We calculated the electronic permittivity, effective hole mass and effective electron mass of 8 crystals that contain germanium. The method was LDA. The calculations ran in Quantum ESPRESSO 7.5. Unlike the other values, the mean atomic mass is fixed by the formula.

\begin{tabular}{lrrrr}
\hline
crystal & electronic relative permittivity & hole mass (mₑ) & mean atomic mass (u) & electron mass (mₑ) \\
\hline
HfGeO4 (Cmmm) & 4.606 & 1.616 & 52.52 & 0.360 \\
GeO2 (rutile) & 4.299 & 1.244 & 34.88 & 0.255 \\
SrLi2GeS4 (I-42m) & 5.354 & 0.718 & 37.80 & 0.404 \\
HfSi4GeN8 (R3m) & 6.400 & 0.698 & 33.97 & 0.361 \\
MgGeN2 (I-42d) & 5.015 & 0.568 & 31.24 & 0.249 \\
SiGeSe2S2 (C2) & 7.240 & 0.511 & 53.80 & 0.490 \\
ZrPtGe (half-Heusler) & 17.147 & 0.395 & 119.64 & 1.123 \\
HfPtGe (half-Heusler) & 16.830 & 0.323 & 148.73 & 1.018 \\
\hline
\end{tabular}

No crystal in the table has an electronic permittivity above that of ZrPtGe, which is 17.147. No crystal has one below that of GeO2, which is 4.299. The effective electron mass and the electronic permittivity tend to rise together. There may be exceptions. Compare HfGeO4 with MgGeN2. HfGeO4 has an effective electron mass of 0.360 mₑ, MgGeN2 one of 0.249 mₑ. Still, HfGeO4 has a lower electronic permittivity, with 4.606 against 5.015.